### Calculated density and volume per atom of crystals that contain phosphorus

For 15 crystals that contain phosphorus, the density and volume per atom given here were obtained from MACE-MPA-0 calculations carried out with MACE 0.3.16. Unlike the other columns, the mean atomic mass is derived from the formula rather than calculated.

```
crystal,mean atomic mass (u),density (g/cm³),volume per atom (Å³)
ScRh6AsP3 (P-6),75.48,8.6,14.55
MgCdSi2As2P2 (C2),50.58,3.7,22.84
GaPO4 (I-4),27.45,2.8,16.02
MgSnAsP (R3m),62.23,3.8,26.97
BP (R-3m),20.89,3.0,11.54
Y4P2S3 (P-6m2),57.08,3.8,25.00
Li4Ru3MoP4 (Amm2),45.90,4.9,15.69
Y2Pt2SbP (R3m),120.12,8.9,22.44
Ba3CaP2O (P4/mmm),75.72,3.6,34.66
In5As2P3 (I-4m2),81.69,4.9,27.80
Mn2CoNiP2 (Pmn2_1),48.24,7.1,11.33
LiPN2 (I-42d),16.48,2.9,9.53
Al3InSbP3 (Pmm2),51.31,3.5,24.10
Li4Mn4As3P (Amm2),41.94,4.8,14.64
GaIn4As2P3 (Cm),77.18,4.8,26.78
```

At one end of the range stands Ba3CaP2O, whose volume per atom of 34.66 Å³ is the largest in the table, and at the other end LiPN2, with 9.53 Å³. The volume per atom and the mean atomic mass tend to rise together: where the volume per atom is larger, the mean atomic mass is mostly higher too. This is not without exceptions. MgSnAsP, whose volume per atom of 26.97 Å³ is larger than that of Y2Pt2SbP (22.44 Å³), has a mean atomic mass of 62.23 u, which is lower than the 120.12 u of Y2Pt2SbP. MgCdSi2As2P2 and ScRh6AsP3 likewise depart from the tendency, since MgCdSi2As2P2 has the larger volume per atom (22.84 Å³ versus 14.55 Å³) while its mean atomic mass of 50.58 u is lower than the 75.48 u found for ScRh6AsP3. A mean volume per atom of 13.29 Å³ is found for the 3 crystals that contain lithium, against 22.00 Å³ for all other entries.